## Values of band gap and minimum optical phonon frequency in crystals of four elements

For 6 crystals of four elements, the table reports the band gap and minimum optical phonon frequency as calculated with BLYP+D3 in SIESTA.

```
crystal              band gap (eV)  min. optical phonon at Γ (cm⁻¹)
Cs2Rb2Br2O (I4/mmm)          0.211                            31.93
Rb2K2Br2O (I4/mmm)           0.915                            46.20
ZnCdTeSe (Pmm2)              0.548                            37.42
Al2GaAsP2 (I-4m2)            1.746                           100.06
Al2GaSb2As (I-4m2)           0.318                            63.48
ZnPbTeSe (Pmm2)              0.000                           -75.00
```

As a rule, the band gap is larger where the minimum optical phonon frequency is higher, with some exceptions. Compared with Rb2K2Br2O, Al2GaSb2As has a higher minimum optical phonon frequency (63.48 cm⁻¹ against 46.20 cm⁻¹) and still a band gap that is smaller (0.318 eV against 0.915 eV). No crystal here exceeds Al2GaAsP2 in minimum optical phonon frequency (100.06 cm⁻¹), and none falls below ZnPbTeSe (-75.00 cm⁻¹).

Negative entries in this table stand for imaginary phonon frequencies. Where one appears, the structure is not stable in the form given.